# Computed formation energy, lattice parameter a and density of crystals of space group P3m1 that contain carbon

For 9 crystals of space group P3m1 that contain carbon I calculated the formation energy, lattice parameter a and density with PBEsol, running the calculations in VASP 6.6.1. The results are in the table that follows. Unlike the other columns, the mean atomic mass follows from the formula alone.

```
crystal     formation energy (eV/atom)  a (Å)  density (g/cm³)  mean atomic mass (u)
CrW3CN3                          −0.36   2.83            14.15                    82
TaMo2CN2                         −0.66   2.90            11.11                    69
ZrTaC2                           −0.83   3.21            10.44                    74
TaVMoC3                          −0.35   3.05            10.08                    61
Zr2HfC2N                         −1.34   3.26             8.98                    66
Nb6WC2O5                         −1.24   2.91             8.54                    60
Zr4Hf2CS5                        −1.41   3.51             7.55                    75
TiCr3Al2C2                       −0.36   2.87             5.13                    35
Ti5NbAl2C4                       −0.81   3.06             4.79                    36
```

I find the largest lattice parameter a for Zr4Hf2CS5, 3.51 Å, and the smallest for CrW3CN3, 2.83 Å. Crystals with a larger lattice parameter a mostly have a lower formation energy. The tendency does not hold for TaVMoC3 and TaMo2CN2. The lattice parameter a of TaVMoC3 is 3.05 Å and that of TaMo2CN2 is 2.90 Å, but the formation energy of TaVMoC3, −0.35 eV/atom, is higher than the −0.66 eV/atom of TaMo2CN2. A further exception is Ti5NbAl2C4. Its lattice parameter a is larger than that of Nb6WC2O5 (3.06 Å against 2.91 Å), yet its formation energy is higher (−0.81 eV/atom against −1.24 eV/atom). A similar lattice parameter a does not guarantee a similar formation energy. TaMo2CN2 has 2.90 Å and Nb6WC2O5 has 2.91 Å, but their formation energies are −0.66 eV/atom and −1.24 eV/atom.